Below are the distance to the site's neighbours and substitution energy of 10 silver-doped crystals, each calculated with PBE using the unnamed plane-wave code.

\begin{tabular}{lrrrr}
\hline
crystal & crystal structure & defect & mean distance to neighbours (Å) & substitution energy (eV) \\
\hline
CuAu4 & R-3m & Ag-doped, cell of 35 atoms & 2.9380 & -0.2 \\
LuInAu2 & Heusler & Ag-doped, cell of 32 atoms & 3.0331 & 0.6 \\
ZrWMo2Si4 & Pmm2 & Ag-doped, cell of 32 atoms & 2.6038 & 0.9 \\
ZnSiAs2 & R3m & Ag-doped, cell of 28 atoms & 2.5071 & 1.2 \\
RuSb2 & Pnnm & Ag-doped, cell of 24 atoms & 2.7879 & 1.3 \\
CdS & wurtzite & Ag-doped, cell of 36 atoms & 2.5398 & 2.1 \\
Os & hcp & Ag-doped, cell of 36 atoms & 2.7746 & 2.3 \\
Al3CuPt & P3m1 & Ag-doped, +2\% biaxial strain in the (0001) plane, cell of 45 atoms & 2.7462 & 2.7 \\
Mg2Zn5O7 & R3m & Ag-doped, cell of 42 atoms & 2.2351 & 3.8 \\
Si3SnO8 & Immm & Ag-doped, cell of 48 atoms & 2.0496 & 9.4 \\
\hline
\end{tabular}

Where the distance to the site's neighbours is larger, the substitution energy is usually lower. Compare Ag-doped Os with Ag-doped ZnSiAs2: Ag-doped Os has the larger distance to the site's neighbours (2.7746 Å versus 2.5071 Å), but a substitution energy (2.3 eV) that is higher than that of Ag-doped ZnSiAs2 (1.2 eV). The highest substitution energy in the table belongs to Ag-doped Si3SnO8, at 9.4 eV, and the lowest to Ag-doped CuAu4, at -0.2 eV. Neutral defects only. The energies assume atoms are exchanged with the pure elements.